**Table of transverse speed of sound and volume per atom for crystals that contain phosphorus**

For 7 crystals that contain phosphorus, the transverse speed of sound and volume per atom were calculated at the revPBE+D3(BJ) level using SIESTA 5.4.2. The results are collected in the following table.

| crystal | structure | transverse speed of sound (km/s) | volume per atom (Å³) |
|---|---|---|---|
| In4AsP3 | P-43m | 2.413 | 26.31 |
| Ga3SbAsP | Imm2 | 2.844 | 23.93 |
| In3SbAsP | Imm2 | 2.115 | 29.54 |
| In4SbP3 | P-43m | 2.279 | 27.74 |
| In4As3P | P-43m | 2.198 | 27.81 |
| In2AsP | P-4m2 | 2.329 | 27.05 |
| InP | zinc blende | 2.547 | 25.60 |

Each crystal's rank by transverse speed of sound is the mirror of its rank by volume per atom.